Data set of crystals with the bcc structure: density and mean nearest-neighbour distance

The table below gives density and mean nearest-neighbour distance for 8 crystals with the bcc structure, calculated with EAM using LAMMPS 22 Jul 2025.

| crystal | density (g/cm³) | mean nearest-neighbour distance (Å) |
|---|---|---|
| Pt | 21.457 | 2.697 |
| Ru | 12.549 | 2.590 |
| Pb | 11.057 | 3.432 |
| Co | 8.808 | 2.435 |
| Nb | 8.524 | 2.865 |
| Fe | 7.879 | 2.482 |
| V | 6.082 | 2.624 |
| Na | 0.967 | 3.716 |

In this table the mean nearest-neighbour distance and the density show no clear relation. The mean nearest-neighbour distance ranges from 2.435 Å for Co to 3.716 Å for Na.